**A look at bulk modulus and elastic constant C11 across crystals that contain oxygen**

So what's in the table: 8 crystals that contain oxygen, with bulk modulus and elastic constant C11 for each, worked out using PBEsol in VASP.

| crystal | structure | bulk modulus (GPa) | C11 (GPa) |
|---|---|---|---|
| IrSnO4 | I4_1md | 235 | 441 |
| La2MoO6 | P-31m | 160 | 241 |
| BaTaAsO2 | P4/mmm | 133 | 266 |
| Ba2ZrTiO6 | P4mm | 151 | 304 |
| BaTaNO2 | P4mm | 150 | 366 |
| ZnCdCu2O4 | P4/mmm | 176 | 224 |
| SiCO4 | I4_1md | 152 | 275 |
| MgBeO2 | P3m1 | 151 | 214 |

There's no obvious trend connecting bulk modulus with elastic constant C11 in these data. IrSnO4 has the highest bulk modulus here, 235 GPa. At the other end is BaTaAsO2, with 133 GPa. Averaged over the 3 crystals that contain barium, bulk modulus comes to 145 GPa. For all the others it's 175 GPa. BaTaNO2 and MgBeO2 have nearly the same bulk modulus, 150 GPa and 151 GPa, but their elastic constant C11 differs clearly: 366 GPa against 214 GPa.